Calculations with rSCAN, run in GPAW, supply the density and volume per atom of the 15 crystals of space group P4/mmm in the table. The formula alone determines the mean atomic mass, so this column is not a calculated result.

```
crystal,mean atomic mass (u),density (g/cm³),volume per atom (Å³)
NiIr,125.46,16.802,12.4
GeSnTe2,111.63,6.287,29.5
TaAl,103.97,10.408,16.6
GeSnSe2,87.32,5.849,24.8
AlInSe2,74.94,5.439,22.9
Ba2TaRuO6,65.27,8.073,13.4
Ba2ZrHfO6,64.04,7.241,14.7
GeSnS2,63.86,4.798,22.1
AlPbS2F,63.46,6.036,17.5
TiGa,58.80,6.336,15.4
Al2CuRu,54.64,6.888,13.2
NaTi2SbC,50.50,5.125,16.4
ScInN2,46.95,6.505,12.0
RbKF2,40.64,3.301,20.4
Mg2SeS,39.91,3.483,19.0
```

Of all entries, GeSnTe2 shows the largest volume per atom (29.5 Å³), while ScInN2 shows the smallest (12.0 Å³). As a rule, the crystals with the larger volume per atom show the lower density. One exception involves GeSnTe2 and Mg2SeS. Although GeSnTe2 has the larger volume per atom, with 29.5 Å³ against 19.0 Å³, its density of 6.287 g/cm³ is higher than that of Mg2SeS, 3.483 g/cm³. The mean atomic mass explains why GeSnTe2 is denser than Mg2SeS although its atoms take up more room: 111.63 u for GeSnTe2, against 39.91 u for Mg2SeS. Down one group of the periodic table, with only one element changing, the volume per atom rises at each step: GeSnS2 22.1 Å³, GeSnSe2 24.8 Å³, GeSnTe2 29.5 Å³. Of the crystals in the table, 3 contain germanium. Their mean volume per atom is 25.5 Å³, against 16.2 Å³ for the remainder.